Calculated mean nearest-neighbour distance and density of crystals that contain antimony

This table gives the mean nearest-neighbour distance and density of 10 crystals that contain antimony. The values come from PBE calculations run in SIESTA.

| crystal | mean nearest-neighbour distance (Å) | density (g/cm³) |
|---|---|---|
| ScPdSb (half-Heusler) | 2.77 | 6.93 |
| BaMgBi2Sb2 (Cm) | 3.14 | 6.64 |
| GaIn2AuSb4 (R3m) | 2.77 | 6.03 |
| Sc5HfFeSb2 (Amm2) | 2.81 | 5.97 |
| ScGeSbTe4 (Cmme) | 2.99 | 5.66 |
| GaIn2Sb2As (P3m1) | 2.69 | 5.26 |
| AlGaIn2Sb4 (R3m) | 2.75 | 5.02 |
| In4SbP3 (Amm2) | 2.63 | 4.80 |
| AlGa3Sb3P (Cm) | 2.56 | 4.69 |
| Ga3SbP2 (P3m1) | 2.44 | 4.51 |

The mean nearest-neighbour distance ranges from 2.44 Å for Ga3SbP2 to 3.14 Å for BaMgBi2Sb2. In most cases, the crystal with the larger mean nearest-neighbour distance also has the higher density. Some pairs break this pattern. ScGeSbTe4 and ScPdSb form an exception. The mean nearest-neighbour distance of ScGeSbTe4 is 2.99 Å, against 2.77 Å for ScPdSb. The density of ScGeSbTe4 is 5.66 g/cm³, which is lower than the 6.93 g/cm³ of ScPdSb.